The table lists the maximum shift of a host atom and outward shift of the neighbours of 8 point defects in crystals that contain zirconium, calculated with CHGNet 0.3.0 in the chgnet package.

```
crystal	crystal structure	defect	max. shift of a host atom (Å)	mean outward shift of neighbours (Å)
Zr2HfTiSi4	Pm	Zr vacancy (site 1 of 2), cell of 31 atoms	0.127	-0.08
ZrVF6	Fm-3m	Zr-on-V antisite, cell of 32 atoms	0.061	-0.05
Zr3HfO8	Amm2	Hf-on-Zr antisite (site 2 of 2), cell of 24 atoms	0.045	-0.04
Ba2ZrHfO6	P4/mmm	Hf-on-Zr antisite, cell of 40 atoms	0.023	-0.02
ZrHfTi2N2	Cmmm	Zr vacancy, cell of 23 atoms	0.090	0.08
ZrHf2Se3S3	–	S vacancy (next to 1 Hf and 2 Zr), sheet, cell of 26 atoms	0.226	0.20
ZrSi5C6	R3	Zr-on-Si antisite (site 3 of 3), cell of 24 atoms	0.282	0.22
ZrHfO4	P-4m2	Hf vacancy, cell of 23 atoms	0.326	0.32
```

Of all entries, the Hf vacancy in ZrHfO4 reaches the largest outward shift of the neighbours (0.32 Å), while the Zr vacancy in Zr2HfTiSi4 shows the smallest (-0.08 Å). Crystals with a larger maximum shift of a host atom mostly have a larger outward shift of the neighbours as well. Counter to this tendency, the outward shift of the neighbours of the Zr vacancy in Zr2HfTiSi4 (-0.08 Å) is smaller than that of the Hf-on-Zr antisite in Ba2ZrHfO6 (-0.02 Å), even though the maximum shift of a host atom of the Zr vacancy in Zr2HfTiSi4 is larger (0.127 Å vs 0.023 Å).